For 8 crystals of space group Cm that contain phosphorus I give here the mean nearest-neighbour distance and density. The values come from my own calculations with LDA, run in CP2K.

| crystal | mean nearest-neighbour distance (Å) | density (g/cm³) |
|---|---|---|
| Al5BP3N3 | 1.93 | 2.9 |
| Al5GaAs2P4 | 2.36 | 3.2 |
| AlGa3InAsP4 | 2.37 | 4.3 |
| Al4SbAsP2 | 2.40 | 3.4 |
| Al4As3P | 2.40 | 3.5 |
| AlGa2In3P6 | 2.40 | 4.3 |
| GaInAsP | 2.42 | 5.1 |
| In2AsP | 2.55 | 5.3 |

Where one crystal has a larger mean nearest-neighbour distance than another, its density is usually higher too. The density of Al4SbAsP2 is lower than that of AlGa3InAsP4 (3.4 g/cm³ against 4.3 g/cm³), even though Al4SbAsP2 has the larger mean nearest-neighbour distance (2.40 Å against 2.37 Å). The highest density in the table belongs to In2AsP (5.3 g/cm³), the lowest to Al5BP3N3 (2.9 g/cm³).